Below are 16 crystals that contain oxygen. For each, volume per atom, band gap and formation energy were calculated with PW91, using GPAW.

| crystal | structure | volume per atom (Å³) | band gap (eV) | formation energy (eV/atom) |
|---|---|---|---|---|
| CuScO2 | P-6m2 | 12.457 | 0.000 | -2.061 |
| HfSnO4 | Cmmm | 12.664 | 2.215 | -2.589 |
| ScAlIn2O6 | P4/mmm | 11.706 | 0.000 | -1.823 |
| LiNiBrO6 | P312 | 10.799 | 0.976 | -0.318 |
| ScAl2InO6 | R3 | 10.283 | 3.455 | -2.764 |
| CdAl2O4 | spinel | 10.821 | 2.708 | -2.470 |
| Ba2SrO3 | P-3m1 | 20.352 | 2.466 | -2.587 |
| AlGaIn2O6 | P-6m2 | 11.657 | 1.600 | -2.001 |
| ScInO3 | R3c | 12.477 | 2.776 | -2.559 |
| ScAlO3 | R3c | 10.033 | 4.732 | -3.280 |
| GeO2 | P3_221 | 14.397 | 3.112 | -1.595 |
| LiNbO3 | R-3 | 11.403 | 4.024 | -2.637 |
| TiSiO4 | I-4 | 21.038 | 4.023 | -2.902 |
| Mg3ZnO4 | P-6m2 | 11.425 | 2.378 | -2.395 |
| NaTaO3 | R-3 | 13.311 | 4.637 | -2.681 |
| AlInCu2O4 | P-3m1 | 12.172 | 0.668 | -1.522 |

Sorted by band gap, the crystals show a mostly falling formation energy. A crystal with a larger band gap usually has a lower formation energy. Compare GeO2 and HfSnO4. For GeO2, the band gap is 3.112 eV, for HfSnO4 it is 2.215 eV. So the band gap of GeO2 is larger. But the formation energy of GeO2, -1.595 eV/atom, is higher than that of HfSnO4, -2.589 eV/atom.